**Point defects in crystals that contain gallium: substitution energy, distance to the site's neighbours and change in volume per atom**

The table lists the substitution energy, distance to the site's neighbours and change in volume per atom of 17 point defects in crystals that contain gallium, calculated with PBE+D3(BJ) in the unnamed plane-wave code.

| crystal | crystal structure | defect | substitution energy (eV) | mean distance to neighbours (Å) | change in volume (%) |
|---|---|---|---|---|---|
| GaIn3Se3S | P3m1 | N-doped, −3% biaxial strain in the (0001) plane, cell of 32 atoms | 2.80 | 2.127 | -2.36 |
| Ga3InS4 | P3m1 | Zn-doped, cell of 32 atoms | 0.63 | 2.356 | -2.23 |
| Ga3InSeS3 | P3m1 | As-doped, cell of 32 atoms | 1.70 | 2.397 | -0.93 |
| GaS | R-3m | Ge-doped, +2.4% biaxial strain in the (0001) plane, cell of 28 atoms | 1.79 | 2.480 | 0.16 |
| GaInSe2 | Pm | Zn-doped, cell of 32 atoms | 0.61 | 2.502 | -0.88 |
| Ga8Se7S | Cm | Ge-doped, cell of 32 atoms | 1.56 | 2.503 | 0.81 |
| GaInS2 | R3m | Hg-doped, cell of 28 atoms | 1.48 | 2.579 | -1.26 |
| AlGaIn2Se3S | P3m1 | Ge-doped, cell of 32 atoms | 1.65 | 2.589 | 1.16 |
| GaIn2Se3 | P1 | Ge-doped, cell of 36 atoms | 1.43 | 2.598 | 0.35 |
| Ga2In2Se3S | P3m1 | Ge-doped, cell of 32 atoms | 1.36 | 2.604 | 0.56 |
| Al3Ga5Se8 | P3m1 | Cd-doped, cell of 64 atoms | 1.17 | 2.605 | 0.05 |
| Ga3InSe3S | P3m1 | Sn-doped, +2% biaxial strain in the (0001) plane, cell of 32 atoms | 1.06 | 2.656 | 0.06 |
| Ga4Te3Se | P-3m1 | Bi-doped, cell of 48 atoms | 1.25 | 2.693 | -0.51 |
| GaSe | R3m | Br-doped, +2% biaxial strain in the (0001) plane, cell of 28 atoms | 0.97 | 2.695 | 0.15 |
| GaInTeSe | Cm | Sb-doped, cell of 32 atoms | 1.14 | 2.733 | -1.00 |
| GaIn3Te2Se2 | P3m1 | Cd-doped, cell of 32 atoms | 0.59 | 2.793 | -0.99 |
| GaIn3TeSe3 | P3m1 | Br-doped, cell of 32 atoms | -0.32 | 2.822 | -0.62 |

In this table, substitution energy and change in volume per atom show no clear relation. At 1.16 %, the change in volume per atom of Ge-doped AlGaIn2Se3S is the largest in the table. At -2.36 %, that of N-doped GaIn3Se3S is the smallest.